Comparison of electron affinity and surface energy across films with (11-20) faces

All 11 films with (11-20) faces in the table were calculated in VASP with r2SCAN, and the electron affinity and surface energy given are the resulting values.

```
crystal          crystal structure    film  electron affinity (eV)  surface energy (J/m²)
LuYO3(11-20)                  P3m1   7.3 Å                   1.436                   1.63
HfSiC2(11-20)                 P3m1   8.4 Å                   2.423                   1.52
AlGa4As5(11-20)                R3m   6.0 Å                   4.797                   0.79
Al2AsP(11-20)                  R3m   3.9 Å                   3.623                   0.75
Al2PN(11-20)                   R3m   8.7 Å                   4.041                   0.52
MgZn4Te5(11-20)                R3m   8.7 Å                   3.140                   0.32
ZnCdTe2(11-20)                P3m1  11.0 Å                   3.490                   0.22
CdPbTeS(11-20)                 R3m   8.4 Å                   3.583                   0.22
GaBN2(11-20)                  P3m1   5.7 Å                   3.104                   0.18
Hg2SeS(11-20)                 P3m1   4.2 Å                   4.030                   0.14
ScBN2(11-20)                  P3m1   9.1 Å                   1.286                  -2.05
```

The surface energy is highest for LuYO3(11-20) and lowest for ScBN2(11-20), at 1.63 J/m² and -2.05 J/m² respectively. Set against each other, the electron affinity and the surface energy of these crystals show no clear connection. The 3 crystals that contain nitrogen have a mean surface energy of -0.45 J/m², compared with 0.70 J/m² for the rest.